The net spin moment per atom, mean nearest-neighbour distance and work function of 7 films with (10-10) faces were calculated with PBE, using VASP, and are collected in the table.

| crystal | crystal structure | film | net moment per atom (μB) | mean nearest-neighbour distance (Å) | work function (eV) |
|---|---|---|---|---|---|
| CrGeTe2(10-10) | P-3m1 | 14.4 Å | 0.999 | 2.8299 | 4.31 |
| Mn3Bi2As(10-10) | – | 11 Å, As at the surface | 1.792 | 2.7426 | 4.54 |
| FeTe(10-10) | NiAs type | 3.6 Å | 1.210 | 2.6174 | 4.51 |
| CoAg(10-10) | R-3m | 6.3 Å | 0.890 | 2.5244 | 4.52 |
| FePd(10-10) | R-3m | 4.7 Å | 1.672 | 2.4901 | 4.58 |
| Ni3Cu(10-10) | – | 9 Å, Cu at the surface | 0.420 | 2.4757 | 4.88 |
| FeNi(10-10) | R-3m | 4.4 Å | 1.784 | 2.4093 | 4.57 |

Across the table, mean nearest-neighbour distance and work function tend to run in opposite directions: crystals with a larger mean nearest-neighbour distance mostly have a smaller work function. Comparing Mn3Bi2As(10-10) with FeTe(10-10) gives a counterexample. The mean nearest-neighbour distance of Mn3Bi2As(10-10) (2.7426 Å) exceeds that of FeTe(10-10) (2.6174 Å), while the work function of Mn3Bi2As(10-10) (4.54 eV) is larger than that of FeTe(10-10) (4.51 eV).